The following table brings together 9 crystals that contain cadmium, with minimum direct gap and volume per atom for each, as calculated with PBEsol in the program Quantum ESPRESSO.

| crystal | structure | minimum direct gap (eV) | volume per atom (Å³) |
|---|---|---|---|
| Cd4Te3Se | P-4m2 | 0.5 | 32.74 |
| CdTe | R3m | 0.6 | 34.38 |
| In2CdTe4 | I-4 | 0.8 | 34.27 |
| Cd5SeS4 | I-4m2 | 0.8 | 25.48 |
| Cd2GeSnO6 | R3 | 0.9 | 11.34 |
| CdZnS2 | I-42d | 1.4 | 21.78 |
| CdH2 | rutile | 1.7 | 11.41 |
| Nb2Cd2O7 | Fd-3m | 2.4 | 12.64 |
| Mg6ZnCdO8 | P2/m | 2.7 | 9.89 |

The minimum direct gap spans a range from 0.5 eV for Cd4Te3Se up to 2.7 eV for Mg6ZnCdO8. In most cases, the crystals with the larger volume per atom turn out to be the ones with the smaller minimum direct gap. The comparison between Nb2Cd2O7 and Cd2GeSnO6 breaks the pattern. The volume per atom is 12.64 Å³ for Nb2Cd2O7 and 11.34 Å³ for Cd2GeSnO6, but the minimum direct gap of Nb2Cd2O7, 2.4 eV, is larger than the 0.9 eV found for Cd2GeSnO6. A mean minimum direct gap of 2.0 eV for the 3 crystals that contain oxygen stands against 1.0 eV for all the others.